Values of distance to the site's neighbours and change in volume per atom are given for 8 indium-doped crystals that contain oxygen. They were obtained from PBEsol calculations run in VASP.

```
crystal       crystal structure                      defect  mean distance to neighbours (Å)  change in volume (%)
Ag5Pb2O6                  P-31m  In-doped, cell of 26 atoms                             2.19                −2.282
ZnCdSnO4                   Imma  In-doped, cell of 28 atoms                             2.20                −0.018
ZrSn3O8                    Immm  In-doped, cell of 24 atoms                             2.15                 1.404
La2Zn2SbAsO2               P4mm  In-doped, cell of 32 atoms                             2.90                 1.631
TiIrO4                     Cmmm  In-doped, cell of 24 atoms                             2.12                 2.342
BaSrTi2O6                  Amm2  In-doped, cell of 30 atoms                             2.11                 3.358
ZrTi2Pb3O9                   Pm  In-doped, cell of 30 atoms                             2.16                 3.898
Mg5ZnO6                    C2/m  In-doped, cell of 24 atoms                             2.24                 5.613
```

No crystal in the table exceeds In-doped La2Zn2SbAsO2 in distance to the site's neighbours (2.90 Å), and none falls below In-doped BaSrTi2O6 (2.11 Å). Sorting by change in volume per atom does not bring the values of distance to the site's neighbours into any recognizable order. Crystals that contain zinc (3 in the table) average 2.45 Å in distance to the site's neighbours, against 2.15 Å for the others.